## Crystals of space group Pm: density and formation energy

Table below has 9 crystals of space group Pm. Columns: density and formation energy. All values calculated with SevenNet-0+D3(BJ) in SevenNet.

| crystal | density (g/cm³) | formation energy (eV/atom) |
|---|---|---|
| CdHg5Se6 | 7.46 | -0.243 |
| ZrHf2SiO8 | 7.30 | -3.252 |
| CaHfTiPbO6 | 7.14 | -2.919 |
| MgHg3S4 | 6.24 | -0.510 |
| HfSnSe2S2 | 6.24 | -1.003 |
| MgZnSn2O6 | 5.87 | -1.784 |
| GaAlN2 | 4.72 | -1.078 |
| ZnSnF6 | 4.72 | -2.257 |
| K8Si3SnO12 | 3.28 | -2.195 |

Formation energy runs from -3.252 eV/atom for ZrHf2SiO8 up to -0.243 eV/atom for CdHg5Se6. Sorting by formation energy says little about density here. The 4 crystals that contain oxygen average -2.538 eV/atom in formation energy. The others average -1.018 eV/atom.